Properties of point defects in crystals that contain carbon: defect formation energy, outward shift of the neighbours and maximum shift of a host atom

Listed here are 9 point defects in crystals that contain carbon with their defect formation energy, outward shift of the neighbours and maximum shift of a host atom. The values were calculated with MACE-MPA-0+D3(BJ), using MACE.

| crystal | crystal structure | defect | defect formation energy (eV) | mean outward shift of neighbours (Å) | max. shift of a host atom (Å) |
|---|---|---|---|---|---|
| Si5SnC6 | P3m1 | C vacancy (site 1 of 6), cell of 47 atoms | 2.363 | -0.02 | 0.14 |
| SiSnC2 | P3m1 | Sn vacancy (site 1 of 3), cell of 35 atoms | 4.055 | 0.06 | 0.18 |
| Si2CN4 | Aea2 | N vacancy (3-fold site), cell of 27 atoms | 4.697 | -0.12 | 0.19 |
| SiC | P6_3mc | C-on-Si antisite (site 2 of 3), cell of 48 atoms | 3.503 | -0.20 | 0.21 |
| Na2CO3 | C2/m | O vacancy (site 1 of 2), cell of 35 atoms | 5.006 | -0.26 | 0.48 |
| Si2CO6 | C2 | O vacancy (site 3 of 3), cell of 35 atoms | 5.264 | -0.25 | 0.50 |
| ZrSiC2 | P3m1 | C vacancy (next to 4 Zr), cell of 31 atoms | -0.006 | 0.12 | 0.55 |
| Si3CO8 | C2 | O vacancy (site 1 of 4), cell of 23 atoms | 5.590 | -0.25 | 0.55 |
| Al2TeC | R3m | C vacancy, cell of 27 atoms | 0.618 | 0.10 | 0.59 |

The maximum shift of a host atom and the outward shift of the neighbours show no clear relation in this table. Crystals that contain oxygen, 3 in number, show a mean maximum shift of a host atom of 0.51 Å, compared with 0.31 Å for the rest.

The defects are neutral, and their energies are for atoms exchanged with the pure elements.